Calculated electron affinity and ionisation energy for sheets that contain indium

The following electron affinity and ionisation energy of 10 sheets that contain indium were calculated with VASP at the HSE06 level. The geometries were relaxed with PBE+D3(BJ) prior to these calculations.

```
crystal,form,electron affinity (eV),ionisation energy (eV)
InS,"parallel, S over S",4.30,6.710
InAgI4,2 layers,4.81,6.274
InSe,"turned 180°, Se over a hollow",4.30,6.010
GaInSe2,2 layers,4.04,5.930
InSbTe2Se,single layer,4.75,5.795
InBiTeSe2,single layer,4.71,5.675
InTe,2 layers,3.82,5.395
Ga5InTe6,single layer,3.32,5.353
GaInTe2,2 layers,3.83,5.274
InCuTe2,5 layers,3.89,4.779
```

Where the electron affinity is larger, the ionisation energy is mostly higher too. The tendency does not hold for InSbTe2Se and InS. With a larger electron affinity (4.75 eV against 4.30 eV), InSbTe2Se still has a lower ionisation energy (5.795 eV against 6.710 eV).

Another counterexample comes from InBiTeSe2, whose electron affinity (4.71 eV) is larger than that of GaInSe2 (4.04 eV). Its ionisation energy, however, is lower, at 5.675 eV versus 5.930 eV for GaInSe2. For the 3 crystals that contain gallium, the mean electron affinity comes to 3.73 eV, while the other crystals give 4.37 eV.